We calculate the minimum direct gap, density and mean nearest-neighbour distance of 8 crystals of three elements. We use r2SCAN and run the calculations in VASP 6.6.1. The table below shows the results. Mean atomic mass is a property of the formula. It is not an output of the calculations.

```
crystal          mean atomic mass (u)  minimum direct gap (eV)  density (g/cm³)  mean nearest-neighbour distance (Å)
LaYO3 (C2/m)                     55.2                     4.62            6.087                                 2.30
Li3NbO4 (I-43m)                  22.2                     4.46            4.004                                 1.97
MgTiO3 (R-3)                     24.0                     4.04            3.903                                 1.91
YSeF (R-3m)                      62.3                     3.52            4.727                                 2.35
Zn3BeTe4 (R3m)                   89.4                     2.14            5.476                                 2.57
Ba2PbO4 (Pbam)                   78.0                     2.01            7.231                                 2.34
VTl3Se4 (I-43m)                 122.5                     1.83            6.795                                 2.62
Ga4Sb3P (P-43m)                  84.4                     0.46            5.297                                 2.51
```

The table shows a trend. The mean atomic mass is usually lower in crystals whose minimum direct gap is larger. Li3NbO4 has a minimum direct gap of 4.46 eV and a mean atomic mass of 22.2 u. LaYO3 has a larger minimum direct gap, 4.62 eV. Its mean atomic mass, 55.2 u, is nonetheless higher. This pair goes against the trend. Ga4Sb3P shows the smallest minimum direct gap, 0.46 eV. LaYO3 shows the largest, 4.62 eV.